## Results for crystals that contain tungsten: density and elastic constant C13

In the table that follows, 12 crystals that contain tungsten are listed together with their density and elastic constant C13. These values were not measured but calculated, with PBEsol in VASP 6.6.1.

| crystal | structure | density (g/cm³) | C13 (GPa) |
|---|---|---|---|
| Li2ZrWO6 | P4/m | 5.50 | 49.1 |
| WMoC2 | P-3m1 | 12.20 | 224.7 |
| WSe3 | P4/nmm | 5.23 | 6.2 |
| TaWC2 | P4/mmm | 15.22 | 127.6 |
| TaAl5CuW | P4/mmm | 7.86 | 75.6 |
| ReW3 | P4_2/mmc | 19.58 | 197.4 |
| NbCo6W | P-6m2 | 11.59 | 169.2 |
| HfWTe8 | P422 | 7.98 | 13.9 |
| TaW7 | P-4m2 | 18.83 | 156.9 |
| WSn2 | P6_222 | 12.16 | 101.0 |
| Pt3Ru3W2 | P-6m2 | 18.14 | 214.2 |
| W5Mo3 | R32 | 15.81 | 241.2 |

The elastic constant C13 ranged from 6.2 GPa for WSe3 to 241.2 GPa for W5Mo3. Where the elastic constant C13 was higher, the density was mostly higher too. This did not hold for WMoC2 and TaW7. The elastic constant C13 of WMoC2 was higher (224.7 GPa against 156.9 GPa), while its density was lower (12.20 g/cm³ against 18.83 g/cm³).